For 13 crystals that contain oxygen, maximum atomic spin moments were calculated with PBE, using SIESTA. Unlike the other columns, mean atomic mass needs no calculation beyond the formula.

```
crystal,structure,mean atomic mass (u),max. spin moment of an atom (μB)
TiAlO3,R3c,25,0.895
TiVO4,P-42_1m,27,0.940
VO2,P2_1/c,28,1.053
NaFe2O3,P-3m1,30,3.866
MnNi6O8,Fm-3m,36,2.763
SrCaScRuO6,R3,37,1.872
Sr2FeO3F,P4/nmm,43,3.621
SrRuO3,P4/mbm,47,1.292
BaVSO2,Pmm2,50,0.893
CsLuMn2O6,P-6m2,51,2.672
Ba2NiMoO6,Fm-3m,53,1.598
Sr2RhS2O2,Imm2,53,0.330
Sr2HfRuO6,I4/m,55,1.344
```

The maximum atomic spin moment does not follow the mean atomic mass in any clear way here. Maximum atomic spin moment ranges from 0.330 μB for Sr2RhS2O2 to 3.866 μB for NaFe2O3. For BaVSO2 and CsLuMn2O6 the mean atomic mass is close, 50 u and 51 u, while the maximum atomic spin moment is clearly apart, 0.893 μB and 2.672 μB.